This table holds calculated electron affinity and band gap for 13 films that contain aluminium. The method was HSE06@PBE, and the program was GPAW. Relaxation of the structures preceded these runs and used PBE.

```
crystal          crystal structure    film  electron affinity (eV)  band gap (eV)
TaAlO4(110)                   C2/m  10.9 Å                    2.56           5.67
AlN(10-10)                P6_3/mmc  11.5 Å                    2.60           2.88
Al5GaN6(10-10)                P31m   9.4 Å                    2.73           4.03
AlBiO3(11-20)                  R3c  10.8 Å                    3.12           3.56
AlGaInP3(11-20)               P3m1   4.0 Å                    3.42           2.75
Al3GaAs3P(010)                  Cm   4.0 Å                    3.44           2.61
AlSb(11-20)               wurtzite   4.4 Å                    3.52           2.15
AlGaO3(100)                   C2/m  11.9 Å                    3.68           4.83
AlGaSbAs(11-20)                R3m   8.4 Å                    3.76           1.42
Al2GaInN4(100)                 I-4   9.2 Å                    4.11           1.37
AlAs(110)              zinc blende  10.1 Å                    4.30           1.44
Al2InSb3(11-20)               P3m1   6.7 Å                    4.47           0.66
AlGaSbP(11-20)                 R3m   6.2 Å                    4.65           0.70
```

The band gap is largest for TaAlO4(110) and smallest for Al2InSb3(11-20). The two values are 5.67 eV and 0.66 eV. A larger electron affinity usually goes with a smaller band gap in this table. The trend fails for AlGaO3(100) against AlN(10-10). Electron affinity: 3.68 eV and 2.60 eV. Band gap: 4.83 eV and 2.88 eV. The band gap of AlGaO3(100) is larger despite the larger electron affinity. Among the 3 crystals that contain oxygen, the mean band gap is 4.69 eV. Among the others it is 2.00 eV.